**Layer spacing, mean nearest-neighbour distance and energy above the bulk of sheets that contain selenium: Calculated Values**

This table covers 10 sheets that contain selenium. Their layer spacing, mean nearest-neighbour distance and energy above the bulk come from r2SCAN+D3(BJ) calculations run in VASP 6.6.1.

| crystal | form | layer spacing (Å) | mean nearest-neighbour distance (Å) | energy above the bulk (J/m²) |
|---|---|---|---|---|
| Zr3Se2S4 | 2 layers | 6.02 | 2.5894 | 0.343 |
| GeSeS | 3 layers | 6.02 | 2.4647 | 0.338 |
| Sn2SeS3 | 3 layers | 6.06 | 2.5921 | 0.299 |
| ZrTaSe2S2 | 2 layers | 6.07 | 2.5299 | 0.435 |
| SnSeS | 5 layers | 6.10 | 2.6239 | 0.313 |
| HfSeS | 3 layers | 6.12 | 2.5769 | 0.337 |
| TiPtTeSe3 | 2 layers | 6.13 | 2.5059 | 0.458 |
| HfSnSe4 | 3 layers | 6.25 | 2.6765 | 0.311 |
| W2Se3S | 3 layers | 6.49 | 2.4676 | 0.486 |
| HgPbSe2 | 2 layers | 8.12 | 2.7041 | 0.299 |

HgPbSe2 has the largest mean nearest-neighbour distance, 2.7041 Å, while GeSeS has the smallest, 2.4647 Å. Crystals with a higher energy above the bulk mostly have a smaller mean nearest-neighbour distance. ZrTaSe2S2 and GeSeS run against this tendency: ZrTaSe2S2 has the higher energy above the bulk (0.435 J/m² against 0.338 J/m²), yet its mean nearest-neighbour distance is larger, 2.5299 Å against 2.4647 Å.